### Table of crystals that contain lanthanum with their band gaps

For 7 crystals that contain lanthanum, the table gives band gaps. Everything in it was computed with PBEsol in FLEUR. For the geometries, I used structures that had already been relaxed with PBE, a different method. The mean atomic mass doesn't come out of the calculations at all. It is fixed by the formula.

| crystal | structure | mean atomic mass (u) | band gap (eV) |
|---|---|---|---|
| LaSc2N3 | P-3m1 | 45.1 | 0.0 |
| LaNi2P2 | I4/mmm | 63.6 | 0.0 |
| LaAlNi | P-62m | 74.9 | 0.0 |
| LaYCr2O6 | R3 | 42.8 | 1.4 |
| La2O3 | P6/mmm | 65.2 | 1.5 |
| LaTiAlSnO6 | F-43m | 42.8 | 2.0 |
| LaYAl2O6 | R32 | 37.8 | 4.5 |

Broadly, the crystals with a higher mean atomic mass are the ones with a smaller band gap, though there are exceptions. La2O3 and LaSc2N3 go against it. The mean atomic mass of La2O3 is higher than that of LaSc2N3 (65.2 u and 45.1 u), but the band gap of La2O3 is larger: 1.5 eV compared with 0.0 eV.